**Degree of spin polarisation near the Fermi level and density of states near the Fermi level across crystals that contain yttrium**

Each row is one of 12 crystals that contain yttrium, with its calculated degree of spin polarisation near the Fermi level and density of states near the Fermi level. The method was r2SCAN, and the program was VASP 6.6.1. The structures were relaxed beforehand with PBE.

| crystal | structure | degree of spin polarisation (%) | DOS within 0.2 eV of the Fermi level (states/eV per atom) |
|---|---|---|---|
| SmY2ClO4 | P4/mmm | 100.00 | 0.58 |
| YTiAl2O6 | P-3m1 | 100.00 | 0.25 |
| Y2MnCrO6 | P-6m2 | 100.00 | 0.13 |
| Y2MnFeO6 | Fm-3m | 98.46 | 0.23 |
| PrY | R-3m | 61.34 | 3.13 |
| YFe2B2 | I4/mmm | 44.28 | 0.49 |
| CeY | R-3m | 39.67 | 2.02 |
| GdY | R-3m | 37.89 | 1.15 |
| YCoPb5 | P4/mmm | 29.79 | 0.52 |
| YTiSi | P4/nmm | 24.42 | 0.48 |
| YFeO3 | R3c | 12.71 | 0.19 |
| YMnAs2 | P4/nmm | 5.89 | 0.34 |

Here the degree of spin polarisation near the Fermi level of a crystal does not help to predict its density of states near the Fermi level. The density of states near the Fermi level ranges from 0.13 states/eV per atom for Y2MnCrO6 to 3.13 states/eV per atom for PrY.